## Point defects in crystals that contain oxygen: maximum atomic spin moment and gap between filled and empty levels

VASP calculations with mBJ provided the maximum atomic spin moment and gap between filled and empty levels of the 17 point defects in crystals that contain oxygen in the table. The crystal structures were relaxed beforehand with PBE, a different method from the one used for these values.

```
crystal    crystal structure                                      defect  max. spin moment of an atom (μB)  gap between filled and empty levels (eV)
ZnBeO2                  P3m1                  Li-doped, cell of 36 atoms                             0.130                                       0.0
Si2SnO6                   C2                  Al-doped, cell of 36 atoms                             0.229                                       0.1
Li2BiAsO6                 R3           Bi interstitial, cell of 41 atoms                             0.245                                       1.0
NaGaSi2O6               C2/c                                      25% Sb                             0.253                                       1.4
TiSnPb2O6               I4mm                                     16.7% F                             0.382                                       1.0
HfTiSi2O8              I-4m2                   P-doped, cell of 36 atoms                             0.473                                       1.8
MgZnO2                  P3m1                Zn vacancy, cell of 35 atoms                             0.477                                       0.1
Zn2SiO4                I-42d                  Au-doped, cell of 28 atoms                             0.545                                       1.3
Zr3HfO8                 Amm2                                     12.5% N                             0.556                                       2.1
YAl3O6                  C2/m  Al vacancy (6-fold site), cell of 29 atoms                             0.584                                       0.0
GeSnO4                Pmn2_1                Ge vacancy, cell of 23 atoms                             0.763                                       0.5
LuTaSi2O8                I-4  Si vacancy (site 1 of 2), cell of 23 atoms                             0.763                                       3.4
Zr2SiGeO8               Cmm2  Zr vacancy (site 2 of 2), cell of 23 atoms                             0.780                                       1.0
ScAlO3                    Cm                                      25% Ti                             0.830                                       1.8
ZrO2                  P2_1/c                                    12.5% Nb                             0.881                                       1.1
MgNi2O4               I4_1/a                  Ga-doped, cell of 28 atoms                             1.264                                       0.0
SrTiO3      cubic perovskite                  Fe-doped, cell of 40 atoms                             1.550                                       0.0
```

The maximum atomic spin moment does not vary in any consistent way with the gap between filled and empty levels among these crystals. The maximum atomic spin moment ranges from 0.130 μB for Li-doped ZnBeO2 to 1.550 μB for Fe-doped SrTiO3.